# Table of electron affinity, minimum direct gap and ionisation energy for films that contain aluminium

For each of 15 films that contain aluminium, the electron affinity, minimum direct gap and ionisation energy were calculated with HSE06@PBE using GPAW and are given in the table below. Before these calculations, all structures had been relaxed with PBEsol.

| crystal | crystal structure | film | electron affinity (eV) | minimum direct gap (eV) | ionisation energy (eV) |
|---|---|---|---|---|---|
| Al2SiO5(001) | Cmcm | 9.1 Å | 2.227 | 7.258 | 9.34 |
| Al2GaAs3(11-20) | P3m1 | 6.0 Å | 4.770 | 1.125 | 5.63 |
| Al2O3(0001) | R-3c | 17.4 Å | 1.310 | 6.594 | 7.90 |
| Al2GaP3(100) | I-4m2 | 5.8 Å | 4.936 | 1.312 | 6.01 |
| GaAlP2(110) | I-42d | 5.8 Å | 4.886 | 1.182 | 6.01 |
| YAl2InN4(010) | – | 12 Å, Y at the surface | 1.923 | 1.930 | 3.83 |
| AlIn2SbP2(100) | Imm2 | 8.4 Å | 3.702 | 1.701 | 5.29 |
| GaAlAs2(110) | Pmn2_1 | 3.6 Å | 4.653 | 0.702 | 5.35 |
| AlHO2(010) | Pnma | 5.7 Å | 2.349 | 6.215 | 8.55 |
| Al3Ga2InAs6(010) | Cm | 18.3 Å | 3.988 | 1.750 | 5.48 |
| AlN(11-20) | P6_3/mmc | 6.6 Å | 2.499 | 3.224 | 5.72 |
| Al2InAsP2(100) | Imm2 | 4.0 Å | 3.391 | 2.761 | 6.12 |
| Al5GaN6(10-10) | P31m | 4.7 Å | 3.119 | 3.161 | 6.28 |
| AlAs(110) | – | 14 Å, As at the surface | 4.286 | 2.066 | 5.76 |
| AlGa2As2P(100) | I-4m2 | 7.9 Å | 3.843 | 2.272 | 5.59 |

Al2SiO5(001) has the highest ionisation energy in the table, 9.34 eV, and YAl2InN4(010) the lowest, 3.83 eV. The minimum direct gap and the ionisation energy tend to rise together. Where the minimum direct gap is larger, the ionisation energy is mostly higher.

The tendency does not hold for YAl2InN4(010) and Al2GaAs3(11-20). Although YAl2InN4(010) has the larger minimum direct gap, 1.930 eV against 1.125 eV, its ionisation energy of 3.83 eV is lower than the 5.63 eV of Al2GaAs3(11-20). Likewise, AlGa2As2P(100) and Al2GaP3(100) do not follow the tendency: although the minimum direct gap of AlGa2As2P(100) (2.272 eV) is larger than that of Al2GaP3(100) (1.312 eV), the ionisation energy of AlGa2As2P(100) (5.59 eV) is lower than that of Al2GaP3(100) (6.01 eV). The 3 crystals that contain oxygen have a mean ionisation energy of 8.60 eV. The others average 5.59 eV.